The table lists longitudinal speed of sound and Young's modulus for 9 crystals of space group Pmm2 that contain oxygen. All values were calculated with MACE-MPA-0 in MACE.

```
crystal	longitudinal speed of sound (km/s)	Young's modulus (GPa)
TiSnPb2O6	3.933	87
InCuSO	4.099	50
SrHf2PbO6	5.297	181
BaHf2PbO6	5.366	202
SrCaHf2O6	5.620	151
RbLiTa2O6	5.719	189
BaSrHf2O6	6.110	242
NaLiTa2O6	6.127	182
KLiTa2O6	6.145	197
```

Young's modulus and longitudinal speed of sound go together, as a rule. A higher Young's modulus mostly comes with a higher longitudinal speed of sound. Exceptions exist. Take BaHf2PbO6: its Young's modulus, 202 GPa, is higher than that of NaLiTa2O6, 182 GPa. Yet its longitudinal speed of sound, 5.366 km/s, is lower than that of NaLiTa2O6, 6.127 km/s. BaSrHf2O6 and KLiTa2O6 likewise go against the tendency. With 242 GPa, BaSrHf2O6 has the higher Young's modulus of the two. KLiTa2O6 has 197 GPa. Yet the longitudinal speed of sound of BaSrHf2O6, 6.110 km/s, is lower than that of KLiTa2O6, 6.145 km/s. The longitudinal speed of sound of KLiTa2O6 is the highest here, at 6.145 km/s. That of TiSnPb2O6 is the lowest, at 3.933 km/s. Going down a group gives NaLiTa2O6 6.127 km/s, KLiTa2O6 6.145 km/s, RbLiTa2O6 5.719 km/s. The longitudinal speed of sound does not keep to one direction.